### Crystals of space group R3m: minimum direct gap, volume per atom and minimum optical phonon frequency

The values in the following table are the minimum direct gap, volume per atom and minimum optical phonon frequency of 10 crystals of space group R3m. I obtained them from PBE+D3(BJ) calculations carried out in VASP.

| crystal | minimum direct gap (eV) | volume per atom (Å³) | min. optical phonon at Γ (cm⁻¹) |
|---|---|---|---|
| Bi2Te2S | 0.60 | 30.54 | 41.93 |
| SnPbP2 | 0.73 | 30.50 | 34.86 |
| InSe | 0.28 | 29.32 | 38.56 |
| Sc2Te2Se | 1.03 | 26.93 | 60.10 |
| InBi3Se3S3 | 0.46 | 26.01 | 21.36 |
| AlInPCl | 1.37 | 22.77 | -35.40 |
| MoAsBr | 0.80 | 19.74 | 144.66 |
| LiYNCl | 3.47 | 15.88 | 124.61 |
| LiSbNF | 2.16 | 14.24 | 45.48 |
| LiAlNCl | 4.38 | 11.92 | 82.72 |

The largest volume per atom in the table belongs to Bi2Te2S (30.54 Å³), the smallest to LiAlNCl (11.92 Å³). On the whole, the minimum direct gap is smaller where the volume per atom is larger. Bi2Te2S has a larger volume per atom than InSe (30.54 Å³ against 29.32 Å³), yet its minimum direct gap is larger: 0.60 eV against 0.28 eV. The 3 crystals that contain lithium have a mean volume per atom of 14.01 Å³. The others average 26.54 Å³. A negative entry in the phonon table is not a true negative frequency but an imaginary one, and it tells me that the structure cannot be stable in this form.